## Computed data for crystals of space group R3: band gap and bulk modulus

All values in the table were calculated with PBE in VASP 6.6.1 and give the band gap and bulk modulus of 9 crystals of space group R3.

```json
[
  {"crystal": "TaWMoN3", "band gap (eV)": 0.00, "bulk modulus (GPa)": 352},
  {"crystal": "Co3RhSi4", "band gap (eV)": 0.00, "bulk modulus (GPa)": 215},
  {"crystal": "ScGa3O6", "band gap (eV)": 3.07, "bulk modulus (GPa)": 186},
  {"crystal": "Sc3AlO6", "band gap (eV)": 4.31, "bulk modulus (GPa)": 181},
  {"crystal": "Ni2PtTeO6", "band gap (eV)": 0.44, "bulk modulus (GPa)": 145},
  {"crystal": "Li2HfWO6", "band gap (eV)": 3.08, "bulk modulus (GPa)": 120},
  {"crystal": "Fe2SnPbO6", "band gap (eV)": 0.45, "bulk modulus (GPa)": 116},
  {"crystal": "SiGe", "band gap (eV)": 0.00, "bulk modulus (GPa)": 68},
  {"crystal": "Al2GaInSe6", "band gap (eV)": 0.00, "bulk modulus (GPa)": 66}
]
```

The data show no clear connection between the bulk modulus and the band gap. The bulk modulus is highest for TaWMoN3 (352 GPa) and lowest for Al2GaInSe6 (66 GPa).

Band gaps calculated with PBE are usually smaller than measured ones.